Notes on band gaps in crystals that contain lanthanum

Calculated band gaps for 7 crystals that contain lanthanum (AM05+U, VASP). All crystal structures had first been relaxed with PBEsol. Unlike the other columns, the mean atomic mass follows from the formula alone.

```
crystal     structure  band gap (eV)  mean atomic mass (u)
KLaTiO4        P4/nmm          3.148                  41.4
La3TiAl2O9     P4/mmm          0.000                  44.2
La2ScFeO6         R-3          2.123                  47.5
KLaZrO4        P4/nmm          3.519                  47.6
KLaMoO4        P4/nmm          0.000                  48.3
LaScFeBiO6         R3          2.231                  54.5
KLaHfO4        P4/nmm          3.481                  60.1
```

The band gap shows no steady trend as one element is swapped for the next down its group (KLaTiO4 3.148 eV, KLaZrO4 3.519 eV, KLaHfO4 3.481 eV). The mean atomic mass does not follow the band gap in any obvious way across these crystals. The band gap hardly differs between KLaZrO4 (3.519 eV) and KLaHfO4 (3.481 eV), yet the mean atomic mass does: 47.6 u against 60.1 u.